# Table of minimum direct gap and mean nearest-neighbour distance for elemental crystals

The table lists minimum direct gap and mean nearest-neighbour distance for 6 elemental crystals. All values were calculated with rev-vdW-DF2 in CP2K.

| crystal | structure | minimum direct gap (eV) | mean nearest-neighbour distance (Å) |
|---|---|---|---|
| S | P3_221 | 1.875 | 2.09 |
| N | Pa-3 | 7.368 | 1.11 |
| Se | P3_221 | 0.913 | 2.40 |
| C | Ia-3 | 2.624 | 1.46 |
| C | diamond | 5.695 | 1.55 |
| O | P3_221 | 3.524 | 1.45 |

The mean nearest-neighbour distance ranges from 1.11 Å for N to 2.40 Å for Se. Crystals with a larger mean nearest-neighbour distance mostly have a smaller minimum direct gap. The rule has exceptions. Compare C (diamond) with C (Ia-3). The mean nearest-neighbour distance of C (diamond) is larger: 1.55 Å against 1.46 Å. The minimum direct gap of C (diamond) is larger: 5.695 eV against 2.624 eV.